The table covers 8 oxygen interstitials in crystals that contain sulfur. Its columns give the defect formation energy and maximum shift of a host atom. Every value comes from a calculation with PBEsol in VASP.

```
crystal     crystal structure                            defect  defect formation energy (eV)  max. shift of a host atom (Å)
Li2Fe2CS                 P4mm  O interstitial, cell of 25 atoms                        −0.033                          1.076
Nb4GaS8                 F-43m  O interstitial, cell of 27 atoms                        −0.409                          0.705
MnS                      R-3m  O interstitial, cell of 29 atoms                        −0.867                          0.682
Pb2TeS                   R-3m  O interstitial, cell of 29 atoms                        −0.449                          0.665
MgS                 rock salt  O interstitial, cell of 33 atoms                        −0.872                          0.658
Pb3SeS2                 P-3m1  O interstitial, cell of 37 atoms                        −0.438                          0.466
BaNa4S2Br2             P4/mmm  O interstitial, cell of 37 atoms                        −1.134                          0.413
Be4CdSe2S3                R3m  O interstitial, cell of 31 atoms                        −0.966                          0.386
```

The defect formation energy is highest for the O interstitial in Li2Fe2CS and lowest for the O interstitial in BaNa4S2Br2. The values are −0.033 eV and −1.134 eV. Where the defect formation energy is higher, the maximum shift of a host atom is mostly larger too. The O interstitial in Pb3SeS2 is an exception. Its defect formation energy is higher than that of the O interstitial in MnS, −0.438 eV against −0.867 eV. Yet its maximum shift of a host atom is smaller, 0.466 Å against 0.682 Å.

Each defect is neutral. Its energy assumes that atoms go to or come from the pure elements.